### Values of net spin moment per atom, degree of spin polarisation near the Fermi level and density of states near the Fermi level for crystals of space group Fm-3m

The 16 crystals of space group Fm-3m below are listed with their net spin moment per atom, degree of spin polarisation near the Fermi level and density of states near the Fermi level, computed by WC in FLEUR. All calculations use structures previously relaxed with PBEsol. The mean atomic mass is not a calculated result. It follows from the chemical formula.

| crystal | net moment per atom (μB) | degree of spin polarisation (%) | mean atomic mass (u) | DOS within 0.2 eV of the Fermi level (states/eV per atom) |
|---|---|---|---|---|
| Li7Mo | 0.41 | 10.48 | 18 | 0.475 |
| Cr3Si | 0.22 | 1.86 | 46 | 0.849 |
| Ba2ZrRuO6 | 0.20 | 91.86 | 56 | 0.253 |
| Mn3Ga | 0.75 | 27.25 | 59 | 1.355 |
| GaFe3 | 1.46 | 35.82 | 59 | 0.834 |
| HfRuSn2O6 | 0.20 | 75.84 | 61 | 0.306 |
| Ba2CoWO6 | 0.30 | 99.93 | 61 | 0.468 |
| Ba2TaRuO6 | 0.09 | 69.77 | 65 | 0.365 |
| ZrRuPb2O6 | 0.20 | 78.48 | 70 | 0.289 |
| Fe3Sn | 1.52 | 33.32 | 72 | 0.854 |
| Na2OsBr6 | 0.22 | 83.76 | 80 | 0.493 |
| K2OsBr6 | 0.22 | 95.73 | 83 | 0.522 |
| Ag6Mo | 0.57 | 7.28 | 106 | 0.512 |
| FeIr7 | 0.41 | 25.60 | 175 | 1.091 |
| FeAu7 | 0.39 | 66.67 | 179 | 0.976 |
| CrHg6 | 0.56 | 17.82 | 179 | 0.540 |

No crystal in the table exceeds Mn3Ga in density of states near the Fermi level (1.355 states/eV per atom), and none falls below Ba2ZrRuO6 (0.253 states/eV per atom). The table shows a broad positive relation between density of states near the Fermi level and net spin moment per atom: a higher density of states near the Fermi level usually accompanies a larger net spin moment per atom. A deviation: Cr3Si has density of states near the Fermi level 0.849 states/eV per atom and net spin moment per atom 0.22 μB, while Li7Mo has density of states near the Fermi level 0.475 states/eV per atom and net spin moment per atom 0.41 μB. Although the density of states near the Fermi level of Cr3Si is higher, its net spin moment per atom is smaller. A further exception is FeIr7. Its density of states near the Fermi level of 1.091 states/eV per atom is higher than the 0.834 states/eV per atom of GaFe3, yet its net spin moment per atom of 0.41 μB is smaller than the 1.46 μB of GaFe3. Within the table, the 4 crystals that contain ruthenium show a mean density of states near the Fermi level of 0.303 states/eV per atom, compared with 0.747 states/eV per atom for those that do not.

These results do not establish that every crystal listed can be made. Some of the crystals exist only on paper.